Values of effective electron mass, effective hole mass and lattice parameter c were calculated for 12 crystals of space group I-4 that contain sulfur using HSE06 in VASP 6.6.1 and are tabulated here.

| crystal | electron mass (mₑ) | hole mass (mₑ) | c (Å) |
|---|---|---|---|
| Ga4Ge2SeS | 0.07 | 0.26 | 11.51 |
| In4SeC2S | 0.10 | 0.22 | 10.74 |
| InTlAg2S4 | 0.13 | 0.33 | 11.49 |
| AlGaAu2S4 | 0.17 | 0.56 | 10.60 |
| ZnInCdCuS4 | 0.17 | 0.57 | 11.17 |
| ZnAlCdAgS4 | 0.21 | 0.71 | 10.76 |
| MgZnGaAgS4 | 0.22 | 0.75 | 10.70 |
| ZnBeGaCuS4 | 0.24 | 0.55 | 10.34 |
| Al4SeC2S | 0.31 | 0.45 | 9.72 |
| Ga4SeC2S | 0.31 | 0.31 | 9.87 |
| ScInAg2S4 | 0.37 | 2.10 | 11.47 |
| GeSnS4 | 0.42 | 0.70 | 9.38 |

At 11.51 Å, the lattice parameter c of Ga4Ge2SeS is the largest in the set. The lattice parameter c of GeSnS4, 9.38 Å, is the smallest. There is an inverse tendency: where the effective electron mass is larger, the lattice parameter c is usually smaller. One exception is ScInAg2S4 compared with AlGaAu2S4. Its effective electron mass of 0.37 mₑ exceeds the 0.17 mₑ of AlGaAu2S4, while its lattice parameter c of 11.47 Å is larger than the 10.60 Å of AlGaAu2S4. Of the crystals listed, 4 contain indium. Their mean lattice parameter c is 11.22 Å, while the others average 10.36 Å.